Listed below are the density of states near the Fermi level and Fermi velocity of 9 crystals of space group R-3m, as calculated with LDA in Quantum ESPRESSO. Before these calculations, all structures were relaxed with r2SCAN. Unlike the other columns, the mean atomic mass is simply worked out from the formula.

| crystal | mean atomic mass (u) | DOS within 0.2 eV of the Fermi level (states/eV per atom) | mean Fermi velocity (×10⁵ m/s) |
|---|---|---|---|
| NiAgO2 | 50 | 0.690 | 2.44 |
| Ca2N | 31 | 0.306 | 4.54 |
| NbMoN2 | 54 | 0.680 | 5.24 |
| Ti2N | 37 | 0.836 | 2.91 |
| LiMoSe2 | 65 | 0.777 | 3.13 |
| LiMoO2 | 34 | 0.251 | 6.60 |
| Mg2InN | 44 | 0.275 | 5.44 |
| Mo2N | 69 | 0.577 | 4.02 |
| TiVN2 | 32 | 0.550 | 4.67 |

The density of states near the Fermi level is highest for Ti2N (0.836 states/eV per atom) and lowest for LiMoO2 (0.251 states/eV per atom). In most cases, the crystal with the higher Fermi velocity has the lower density of states near the Fermi level. An exception: NbMoN2 has a Fermi velocity of 5.24 ×10⁵ m/s and Ca2N one of 4.54 ×10⁵ m/s, so the Fermi velocity of NbMoN2 is higher. Even so, the density of states near the Fermi level of NbMoN2 (0.680 states/eV per atom) is higher than that of Ca2N (0.306 states/eV per atom).